Calculated values of maximum shift of a host atom, outward shift of the neighbours and defect formation energy are reported here for 15 point defects in crystals that contain titanium. They were obtained with UPET at the PET-MAD-S 1.6 level.

```json
[
  {"crystal": "ZrHfTi2N4", "crystal structure": "Pmmm", "defect": "Hf-on-Zr antisite, cell of 32 atoms", "max. shift of a host atom (Å)": 0.02, "mean outward shift of neighbours (Å)": -0.02, "defect formation energy (eV)": -0.1},
  {"crystal": "TiSiGeC", "crystal structure": "P3m1", "defect": "C vacancy, cell of 35 atoms", "max. shift of a host atom (Å)": 0.58, "mean outward shift of neighbours (Å)": 0.02, "defect formation energy (eV)": 0.3},
  {"crystal": "TiAlPt2", "crystal structure": "P4/mmm", "defect": "Al-on-Ti antisite, −1% biaxial strain in the (001) plane, cell of 48 atoms", "max. shift of a host atom (Å)": 0.02, "mean outward shift of neighbours (Å)": 0.00, "defect formation energy (eV)": 0.3},
  {"crystal": "Ti4NbIr2Re", "crystal structure": "R-3m", "defect": "Ti vacancy (14-fold site), cell of 31 atoms", "max. shift of a host atom (Å)": 2.62, "mean outward shift of neighbours (Å)": -0.19, "defect formation energy (eV)": 0.8},
  {"crystal": "ZrTi3Si8", "crystal structure": "Amm2", "defect": "Si vacancy (next to 6 Si, 4 Ti and 2 Zr), cell of 35 atoms", "max. shift of a host atom (Å)": 0.18, "mean outward shift of neighbours (Å)": -0.03, "defect formation energy (eV)": 0.8},
  {"crystal": "TiWSi4", "crystal structure": "F222", "defect": "Si vacancy (next to 5 Si, 3 Ti and 2 W), cell of 35 atoms", "max. shift of a host atom (Å)": 0.13, "mean outward shift of neighbours (Å)": -0.03, "defect formation energy (eV)": 1.3},
  {"crystal": "Ti5AlSb2", "crystal structure": "I4/mcm", "defect": "Ti-on-Al antisite, cell of 32 atoms", "max. shift of a host atom (Å)": 0.03, "mean outward shift of neighbours (Å)": -0.01, "defect formation energy (eV)": 1.8},
  {"crystal": "Ti2AlGa", "crystal structure": "Pmmm", "defect": "Ti vacancy, cell of 31 atoms", "max. shift of a host atom (Å)": 0.10, "mean outward shift of neighbours (Å)": -0.03, "defect formation energy (eV)": 1.9},
  {"crystal": "TiAl", "crystal structure": "P4/mmm", "defect": "Ti-on-Al antisite, cell of 32 atoms", "max. shift of a host atom (Å)": 0.01, "mean outward shift of neighbours (Å)": -0.01, "defect formation energy (eV)": 2.3},
  {"crystal": "ZrTiSi2", "crystal structure": "P2_1/m", "defect": "Ti vacancy, cell of 31 atoms", "max. shift of a host atom (Å)": 0.11, "mean outward shift of neighbours (Å)": -0.05, "defect formation energy (eV)": 3.2},
  {"crystal": "TiAlRu2", "crystal structure": "Heusler", "defect": "Al vacancy, cell of 31 atoms", "max. shift of a host atom (Å)": 0.03, "mean outward shift of neighbours (Å)": -0.03, "defect formation energy (eV)": 5.2},
  {"crystal": "ThTiB4", "crystal structure": "Cmmm", "defect": "Th vacancy, cell of 23 atoms", "max. shift of a host atom (Å)": 0.08, "mean outward shift of neighbours (Å)": -0.02, "defect formation energy (eV)": 5.4},
  {"crystal": "HfTiCN", "crystal structure": "R3m", "defect": "Ti vacancy, cell of 27 atoms", "max. shift of a host atom (Å)": 0.13, "mean outward shift of neighbours (Å)": 0.10, "defect formation energy (eV)": 5.8},
  {"crystal": "Ti2CN", "crystal structure": "P4/mmm", "defect": "Ti vacancy (next to 4 C and 2 N), cell of 31 atoms", "max. shift of a host atom (Å)": 0.05, "mean outward shift of neighbours (Å)": 0.03, "defect formation energy (eV)": 6.6},
  {"crystal": "PbTiO3", "crystal structure": "P4mm", "defect": "Pb-on-Ti antisite, cell of 30 atoms", "max. shift of a host atom (Å)": 0.28, "mean outward shift of neighbours (Å)": 0.16, "defect formation energy (eV)": 7.9}
]
```

The outward shift of the neighbours and the maximum shift of a host atom do not appear to be correlated in any obvious way for these crystals. The maximum shift of a host atom ranges from 0.01 Å for the Ti-on-Al antisite in TiAl to 2.62 Å for the Ti vacancy in Ti4NbIr2Re.

Defect energies are reported for neutral defects, with atoms exchanged with the pure elements.